This table covers 10 point defects in crystals that contain carbon. It shows defect formation energy, outward shift of the neighbours and maximum shift of a host atom. Each value is a PET-OMat-S result from UPET 0.3.1.

<table>
<tr><th>crystal</th><th>crystal structure</th><th>defect</th><th>defect formation energy (eV)</th><th>mean outward shift of neighbours (Å)</th><th>max. shift of a host atom (Å)</th></tr>
<tr><td>Hf4BC3</td><td>Pm-3m</td><td>Hf vacancy (next to 2 B and 4 C), cell of 31 atoms</td><td>8.5</td><td>0.1</td><td>0.124</td></tr>
<tr><td>TiC</td><td>P6_3/mmc</td><td>Ti vacancy, cell of 31 atoms</td><td>7.1</td><td>0.1</td><td>0.106</td></tr>
<tr><td>ScAlTeC</td><td>R3m</td><td>Sc vacancy, cell of 27 atoms</td><td>5.9</td><td>0.6</td><td>0.588</td></tr>
<tr><td>SnC</td><td>zinc blende</td><td>C-on-Sn antisite, cell of 32 atoms</td><td>5.1</td><td>-0.5</td><td>0.500</td></tr>
<tr><td>Hf2Ta3C5</td><td>C2/m</td><td>Ta vacancy (site 2 of 2), cell of 29 atoms</td><td>5.0</td><td>0.1</td><td>0.133</td></tr>
<tr><td>Hf4CN2</td><td>I-4m2</td><td>Hf vacancy (5-fold site), cell of 34 atoms</td><td>5.0</td><td>0.1</td><td>0.108</td></tr>
<tr><td>NbC</td><td>zinc blende</td><td>Nb vacancy, cell of 31 atoms</td><td>4.2</td><td>0.2</td><td>0.162</td></tr>
<tr><td>Si13C3</td><td>Pm</td><td>Si vacancy (site 4 of 13), cell of 31 atoms</td><td>1.5</td><td>-0.4</td><td>0.454</td></tr>
<tr><td>Fe8CN</td><td>Fm-3m</td><td>C-on-N antisite, cell of 40 atoms</td><td>0.9</td><td>0.0</td><td>0.012</td></tr>
<tr><td>Si3Ge3C2</td><td>P3m1</td><td>Si-on-C antisite (next to 3 Ge and 1 Si), cell of 32 atoms</td><td>0.1</td><td>0.2</td><td>0.225</td></tr>
</table>

The Sc vacancy in ScAlTeC has the largest maximum shift of a host atom in the table, at 0.588 Å. The C-on-N antisite in Fe8CN has the smallest maximum shift of a host atom, at 0.012 Å. In this table, maximum shift of a host atom and outward shift of the neighbours show no clear relation. Of the crystals listed, 3 contain hafnium. On average their maximum shift of a host atom is 0.122 Å, against 0.292 Å for the rest.